The following values are calculated, not measured: work function and density of states near the Fermi level for 7 films that contain titanium, obtained with PBE in the unnamed code.

```
crystal	crystal structure	film	work function (eV)	DOS within 0.2 eV of the Fermi level (states/eV per atom)
TiH2(110)	fluorite	14.1 Å	3.2	0.558
Ti2O(10-11)	–	11 Å, Ti at the surface	3.5	0.589
TiTaN2(10-10)	P-3m1	12.7 Å	4.1	0.598
TiZn2Ni2Au(110)	P4mm	6.3 Å	4.5	0.665
TiW2(010)	Cmmm	20.2 Å	4.5	1.023
Ti2AlGa(110)	Pmmm	11.6 Å	4.3	1.105
TiVSi4(010)	Amm2	3.5 Å	4.6	1.216
```

TiH2(110) shows the lowest density of states near the Fermi level (0.558 states/eV per atom), and TiVSi4(010) the highest (1.216 states/eV per atom). The density of states near the Fermi level and the work function broadly rise together. Crystals with a higher density of states near the Fermi level mostly also have a larger work function. An exception is Ti2AlGa(110): its density of states near the Fermi level (1.105 states/eV per atom) is higher than that of TiZn2Ni2Au(110) (0.665 states/eV per atom), yet its work function (4.3 eV) is smaller than that of TiZn2Ni2Au(110) (4.5 eV).